### Gap between filled and empty levels and distance to the site's neighbours of point defects in crystals that contain oxygen

This table covers gap between filled and empty levels and distance to the site's neighbours for 16 point defects in crystals that contain oxygen. The numbers come from calculations. They were run in the unnamed code with PBEsol.

| crystal | crystal structure | defect | gap between filled and empty levels (eV) | mean distance to neighbours (Å) |
|---|---|---|---|---|
| BaInBO3F2 | P-62c | Si-doped, cell of 48 atoms | 0.0 | 1.604 |
| Cu2O | Pn-3m | 25% N | 0.0 | 1.798 |
| LaYNb2O8 | C2 | Ti-doped, cell of 24 atoms | 0.0 | 1.862 |
| YTaO4 | C2/c | Nb-doped, cell of 24 atoms | 3.7 | 1.896 |
| HfTi3O8 | Amm2 | 6.25% F | 0.0 | 1.971 |
| LiTaO3 | R3c | 12.5% Te | 0.0 | 2.039 |
| BaTiO3 | Amm2 | Sn-doped, cell of 40 atoms | 2.4 | 2.067 |
| Mg2Zn5O7 | R3m | In-doped, cell of 42 atoms | 0.0 | 2.096 |
| Sn2O3 | – | Sb-doped, sheet, cell of 30 atoms | 0.1 | 2.128 |
| BaZn2O3 | Immm | 5.56% In | 0.0 | 2.135 |
| MgZnO2 | Pmc2_1 | Y-doped, cell of 32 atoms | 0.0 | 2.140 |
| Ba3ZnN2O | P4/mmm | As-doped, cell of 28 atoms | 0.6 | 2.177 |
| LiNbO3 | R3c | F-doped, cell of 40 atoms | 0.0 | 2.205 |
| CaWO4 | I4_1/a | 12.5% Bi | 0.0 | 2.444 |
| MgTi2O5 | Cmcm | Se-doped, cell of 48 atoms | 1.7 | 2.460 |
| NaLiAl2O4 | C2/m | Ba-doped, cell of 32 atoms | 0.0 | 2.563 |

Compare the distance to the site's neighbours with the gap between filled and empty levels. No clear pattern appears.